### Young's modulus and minimum optical phonon frequency in crystals that contain hafnium

Values of Young's modulus and minimum optical phonon frequency are given for 10 crystals that contain hafnium. All were obtained from MACE-MPA-0 calculations performed with MACE.

| crystal | structure | Young's modulus (GPa) | min. optical phonon at Γ (cm⁻¹) |
|---|---|---|---|
| Hf3NbC4 | R-3m | 484.6 | 99 |
| ZrHf3N4 | Pmmm | 331.2 | 88 |
| HfNbSi2Ge2 | C2 | 256.0 | 105 |
| HfTaSi | Pnma | 255.3 | 82 |
| Hf3TiB4 | Cmmm | 235.6 | 106 |
| Hf2Sn3O10 | Cmmm | 233.6 | 62 |
| HfTaC2 | P-6m2 | 214.8 | 129 |
| HfGeO4 | P4/nbm | 212.6 | 116 |
| NaLaHf2O6 | P4/mmm | 206.8 | -72 |
| Hf3SnSe8 | P2 | 51.1 | 32 |

Of the crystals listed, Hf3NbC4 has the highest Young's modulus (484.6 GPa) and Hf3SnSe8 the lowest (51.1 GPa). No clear relation between the Young's modulus and the minimum optical phonon frequency is apparent in the table.

A negative entry in the phonon table represents an imaginary frequency, and the structure in this form is therefore not stable.